We ran EAM calculations in LAMMPS on 12 crystals of space group P4/mmm, and what you see in the table are the resulting minimum optical phonon frequency and Young's modulus.

```
crystal   min. optical phonon at Γ (cm⁻¹)  Young's modulus (GPa)
Fe2Ni9Pt                               92                  187.2
TiTaCo6                               122                  181.6
CuAgPt2                               110                  180.6
FeCo2Pt3                               65                  173.1
Co9PdPt2                               74                  153.9
FeCo2Ni                               202                  153.3
CoNi2Pd                               110                  149.3
FePd3                                 100                  147.9
CoCu9Pt2                               72                  145.7
Fe2NiPd                               140                  127.0
Ag6AuPd                                74                   96.5
Ti2CoCu                               170                   88.9
```

So here the minimum optical phonon frequency doesn't follow the Young's modulus in any obvious way.